# Table of density of states near the Fermi level and work function for films with (100) faces

The table lists the density of states near the Fermi level and work function of 7 films with (100) faces, as calculated with PBE in GPAW. The calculations were done on structures that had previously been relaxed with PBEsol.

```
crystal,crystal structure,film,DOS within 0.2 eV of the Fermi level (states/eV per atom),work function (eV)
Pd2SiGe(100),Pmn2_1,3.5 Å,0.44,4.7
NiPdGe2(100),Pmn2_1,3.5 Å,0.59,4.8
CuAg2Sn(100),Pmn2_1,4.6 Å,0.50,4.4
RbHg2(100),Imma,10.6 Å,0.55,2.8
HfTiGa2As2(100),C2,6.7 Å,0.67,4.3
Al2Cu3(100),C2/m,7.1 Å,0.34,4.4
Pt4Si2GePb(100),–,"7 Å, Pb at the surface",0.41,4.3
```

No clear relation between work function and density of states near the Fermi level is seen in this table. A mean work function of 4.6 eV is found for the 3 crystals that contain germanium, compared with 4.0 eV for the rest.